## Table of defect formation energy and gap between filled and empty levels for oxygen vacancies

Below are the defect formation energy and gap between filled and empty levels of 10 oxygen vacancies. All values were calculated with LDA using VASP.

| crystal | crystal structure | defect | defect formation energy (eV) | gap between filled and empty levels (eV) |
|---|---|---|---|---|
| MgZnO2 | C2/m | O vacancy (next to 3 Mg and 1 Zn), cell of 31 atoms | 5.829 | 1.698 |
| MgO | rock salt | O vacancy, cell of 53 atoms | 7.559 | 2.733 |
| ZnBe5O6 | Cm | O vacancy (site 1 of 6), cell of 35 atoms | 8.189 | 2.972 |
| AlInO3 | R3c | O vacancy, cell of 39 atoms | 5.381 | 1.725 |
| SiO2 | P4_12_12 | O vacancy, cell of 23 atoms | 5.561 | 5.448 |
| LiAlO2 | R-3m | O vacancy, cell of 27 atoms | 7.494 | 4.256 |
| GeO2 | P3_221 | O vacancy, cell of 26 atoms | 0.585 | 3.357 |
| HfTiPb2O6 | Pmm2 | O vacancy (site 4 of 5), cell of 29 atoms | 5.168 | 0.656 |
| In2Ge2O7 | Fd-3m | O vacancy (4-fold site), cell of 43 atoms | 4.641 | 1.495 |
| Mg2ZnO3 | P2/m | O vacancy (site 3 of 4), cell of 23 atoms | 6.293 | 1.466 |

Of all entries, the O vacancy in SiO2 has the largest gap between filled and empty levels, at 5.448 eV, and the O vacancy in HfTiPb2O6 the smallest, at 0.656 eV. No clear relation between defect formation energy and gap between filled and empty levels can be seen in this table.

Neutral defects are assumed throughout, and the energies are for exchange of atoms with the pure elements.